Crystals of two elements compared by volume per atom, formation energy and Fermi velocity

For 16 crystals of two elements, the following table gives the volume per atom, formation energy and Fermi velocity. All values were calculated with PBEsol, using VASP 6.6.1.

| crystal | volume per atom (Å³) | formation energy (eV/atom) | mean Fermi velocity (×10⁵ m/s) |
|---|---|---|---|
| ThGa (R-3m) | 26.5 | -0.226 | 5.2 |
| GaSe (P6_3/mmc) | 24.3 | -0.311 | 6.8 |
| HfCd3 (I4/mmm) | 20.3 | 0.116 | 4.5 |
| In2Ir (P4/mmm) | 20.0 | -0.115 | 8.1 |
| TiS (wurtzite) | 18.2 | -1.067 | 1.8 |
| ScGa2 (P6/mmm) | 17.1 | -0.614 | 5.7 |
| Ta3Ni (Cu3Au type) | 16.0 | 0.088 | 3.6 |
| TiMo (Cmme) | 15.8 | -0.026 | 3.0 |
| NbRu (R-3m) | 15.4 | 0.072 | 4.3 |
| Pt2P (antifluorite) | 15.4 | -0.261 | 3.8 |
| AuPd2 (CdI2 type) | 15.4 | -0.026 | 2.8 |
| ReMo3 (P4/mmm) | 15.2 | 0.035 | 5.4 |
| NiRu2 (fluorite) | 14.1 | 0.830 | 3.5 |
| GeC (NiAs type) | 10.5 | 1.286 | 6.7 |
| LuH2 (fluorite) | 10.2 | -0.743 | 7.2 |
| FeO (NiAs type) | 9.3 | -0.901 | 2.0 |

Looking down the column for formation energy, we find the highest value for GeC (1.286 eV/atom) and the lowest for TiS (-1.067 eV/atom). Ordering the crystals by formation energy does not bring any evident order to their volume per atom.